**Computed distance to the site's neighbours, substitution energy and change in volume per atom across indium-doped crystals**

The table lists distance to the site's neighbours, substitution energy and change in volume per atom for 14 indium-doped crystals, calculated with PBEsol in GPAW.

```
crystal     crystal structure                                                               defect  mean distance to neighbours (Å)  substitution energy (eV)  change in volume (%)
TlMo3Se3               P6_3/m                                           In-doped, cell of 28 atoms                           3.4526                     0.322                 -0.68
CaLiP                   P-62m                                           In-doped, cell of 27 atoms                           3.0765                     2.128                  2.58
Ta6SnPb                  Pm-3                                           In-doped, cell of 32 atoms                           2.9325                    -0.462                 -0.29
RuGe                    P2_13                                           In-doped, cell of 32 atoms                           2.8375                     1.762                  1.80
TiSi                     Cmmm  In-doped, +0.8% biaxial strain in the (010) plane, cell of 32 atoms                           2.8067                     1.333                  1.53
GeSn              zinc blende                                           In-doped, cell of 32 atoms                           2.6167                     0.251                 -0.18
GaAlAs2                   R3m                                           In-doped, cell of 28 atoms                           2.6001                     0.524                  1.41
Cu2ZnSnSe4                I-4                                           In-doped, cell of 32 atoms                           2.5921                    -0.317                 -0.30
MgCdS2                   P3m1                                           In-doped, cell of 36 atoms                           2.5617                     1.094                  1.09
SiGe                    I-4m2                                           In-doped, cell of 30 atoms                           2.5602                     0.915                  1.81
SiGe3                    P3m1                                           In-doped, cell of 32 atoms                           2.5435                     0.757                  1.28
Si3Ge2                   R-3m                                           In-doped, cell of 30 atoms                           2.5422                     0.856                  1.33
YSi2                   P6/mmm                                           In-doped, cell of 24 atoms                           2.5238                     0.613                  2.44
MoC                  P6_3/mmc                                           In-doped, cell of 32 atoms                           2.3438                     5.532                  1.66
```

Crystals with a larger change in volume per atom tend to have a higher substitution energy as well. Exceptions exist, among them In-doped YSi2 and In-doped TiSi. The change in volume per atom of In-doped YSi2 is larger (2.44 % versus 1.53 %), while its substitution energy is lower (0.613 eV versus 1.333 eV). Splitting the table gives a mean substitution energy of -0.176 eV for the 3 crystals that contain tin and 1.440 eV for the rest. Of all entries, In-doped Ta6SnPb shows the lowest substitution energy, -0.462 eV, and In-doped MoC the highest substitution energy, 5.532 eV.

These are neutral defects. Their energies count atoms as exchanged with the pure elements.